Degree of spin polarisation near the Fermi level, mean nearest-neighbour distance and net spin moment per atom for a set of crystals of the Cu3Au type

For 7 crystals of the Cu3Au type, the table gives the degree of spin polarisation near the Fermi level, mean nearest-neighbour distance and net spin moment per atom as calculated with rSCAN in VASP 6.6.1. The mean atomic mass comes from the formula alone, not from the calculations.

| crystal | degree of spin polarisation (%) | mean nearest-neighbour distance (Å) | mean atomic mass (u) | net moment per atom (μB) |
|---|---|---|---|---|
| FePt3 | 25 | 2.75 | 160 | 1.195 |
| InFe3 | 37 | 2.69 | 71 | 1.907 |
| FeNi3 | 57 | 2.48 | 58 | 1.305 |
| FeCo3 | 59 | 2.50 | 58 | 2.023 |
| InNi3 | 65 | 2.61 | 73 | 0.218 |
| Ni3Pt | 76 | 2.56 | 93 | 0.694 |
| Fe3Pt | 78 | 2.64 | 91 | 2.316 |

The mean nearest-neighbour distance ranges from 2.48 Å for FeNi3 to 2.75 Å for FePt3. A larger mean nearest-neighbour distance generally goes with a higher mean atomic mass. An exception: InFe3, with a larger mean nearest-neighbour distance than Ni3Pt (2.69 Å against 2.56 Å), has a mean atomic mass of 71 u, which is lower than the 93 u of Ni3Pt.